### Computed work function and density of states near the Fermi level of single layers

The work function and density of states near the Fermi level given here for 16 single layers were obtained by calculation, using r2SCAN+rVV10 as implemented in VASP 6.6.1. All crystal structures in this set come from an earlier relaxation with PBE+D3(BJ).

| crystal | work function (eV) | DOS within 0.2 eV of the Fermi level (states/eV per atom) |
|---|---|---|
| LaI2 | 3.90 | 0.35 |
| YCI | 4.40 | 0.30 |
| Ca2FeClO3 | 4.48 | 0.11 |
| YCBr | 4.55 | 0.25 |
| MoTe2 | 4.58 | 0.23 |
| ZrTaS4 | 5.28 | 0.36 |
| TaSn3Se8 | 5.37 | 0.14 |
| TaWSe4 | 5.47 | 0.51 |
| TaMoSe4 | 5.59 | 0.56 |
| In2Te3 | 5.61 | 0.30 |
| TaNbPdS6 | 5.62 | 0.15 |
| HfVSe4 | 5.68 | 0.29 |
| Ni3CuI8 | 5.69 | 0.38 |
| NbW3S8 | 5.93 | 0.29 |
| Zr2Sn2Se7S | 6.09 | 0.13 |
| VSn2S6 | 6.34 | 0.11 |

The work function does not follow the density of states near the Fermi level in any clear way here. VSn2S6 has the largest work function in this set, 6.34 eV, while LaI2 has the smallest, 3.90 eV.